For 7 crystals of space group I4/mcm that contain tellurium, the elastic constant C13 and lattice parameter c below were calculated with PBEsol in VASP.

\begin{tabular}{lrr}
\hline
crystal & C13 (GPa) & c (Å) \\
\hline
RbInTe2 & 8 & 7.353 \\
KInTe2 & 8 & 7.275 \\
NaInTe2 & 10 & 7.124 \\
NaGaTe2 & 11 & 6.749 \\
GaTlTe2 & 18 & 6.766 \\
InTe & 20 & 7.053 \\
SrTe2 & 21 & 8.378 \\
\hline
\end{tabular}

The 4 crystals that contain indium have a mean elastic constant C13 of 12 GPa, the others one of 17 GPa. Sorting by elastic constant C13 does not sort the crystals by lattice parameter c in any clear way.